Calculations with LDA in VASP 6.6.1 give the density, formation energy and volume per atom of the 7 crystals of space group R3m that contain arsenic shown in the table. Note on the columns: the mean atomic mass is obtained from the formula, not from the calculations.

| crystal | mean atomic mass (u) | density (g/cm³) | formation energy (eV/atom) | volume per atom (Å³) |
|---|---|---|---|---|
| Al5SbAs2P2 | 46.8 | 3.4 | -0.4116 | 22.672 |
| Ga4AsP3 | 55.8 | 4.6 | -0.3847 | 20.221 |
| GaInAsP | 72.6 | 5.1 | -0.2264 | 23.456 |
| Al4Sb2AsN | 55.0 | 4.2 | -0.1655 | 22.006 |
| Ga5Sb4As | 91.1 | 5.7 | -0.1395 | 26.680 |
| Al2InBAs4 | 59.9 | 4.6 | -0.0785 | 21.417 |
| AlSbAsP | 63.7 | 4.1 | -0.0403 | 26.040 |

At one end of the density range stands Ga5Sb4As with 5.7 g/cm³. At the other end stands Al5SbAs2P2 with 3.4 g/cm³. In general, the higher the mean atomic mass, the higher the density, although the trend is not strict. Compare AlSbAsP and Ga4AsP3: the mean atomic mass is 63.7 u for AlSbAsP and 55.8 u for Ga4AsP3, so AlSbAsP has the higher mean atomic mass. Its density, however, is lower: 4.1 g/cm³ against 4.6 g/cm³. AlSbAsP is less dense than Ga4AsP3 even though its atoms are heavier. The reason is the volume per atom, 26.040 Å³ for AlSbAsP and 20.221 Å³ for Ga4AsP3. Since density is mass over volume per atom, the larger volume decides the comparison. Averaged over the 3 crystals that contain gallium, the density is 5.1 g/cm³, compared with 4.1 g/cm³ for the remaining crystals.